For 9 bismuth-doped crystals I have computed the change in volume per atom, maximum gap near the Fermi level and distance to the site's neighbours with r2SCAN, using the unnamed plane-wave code. The results are collected in the table below.

```
crystal      crystal structure                      defect  change in volume (%)  max. gap near the Fermi level (eV)  mean distance to neighbours (Å)
MgCd2Hg2Te5              I-4m2  Bi-doped, cell of 30 atoms                   0.5                               0.354                            2.829
Ag3SeNO3                   R3c  Bi-doped, cell of 32 atoms                   1.4                               0.530                            2.055
Cd4Te3S                   Pmm2  Bi-doped, cell of 32 atoms                   0.3                               0.598                            2.830
RbGaSbH                   P3m1  Bi-doped, cell of 36 atoms                   0.6                               0.916                            2.761
MgCd4Te4S                   Cm  Bi-doped, cell of 50 atoms                   0.3                               1.036                            2.837
Al2CuAgTe4                 I-4  Bi-doped, cell of 32 atoms                   0.5                               1.230                            2.720
ZnS                        R3m  Bi-doped, cell of 30 atoms                   3.7                               1.347                            2.778
Mg2Si2AsP3                  C2  Bi-doped, cell of 64 atoms                   1.0                               1.408                            2.695
Mg2GeO4                 spinel  Bi-doped, cell of 56 atoms                   2.9                               1.995                            2.092
```

Bi-doped RbGaSbH and Bi-doped ZnS have nearly the same distance to the site's neighbours, 2.761 Å and 2.778 Å, but clearly different changes in volume per atom: 0.6 % and 3.7 %. Looking down the table, I see that the crystals with a larger distance to the site's neighbours mostly show a smaller change in volume per atom. I note an exception in Bi-doped ZnS and Bi-doped Mg2Si2AsP3. Although Bi-doped ZnS has a larger distance to the site's neighbours (2.778 Å) than Bi-doped Mg2Si2AsP3 (2.695 Å), its change in volume per atom of 3.7 % is larger than the 1.0 % found for Bi-doped Mg2Si2AsP3. If I take only the 4 crystals that contain tellurium, the mean change in volume per atom comes to 0.4 %. The remaining crystals give a mean of 1.9 %.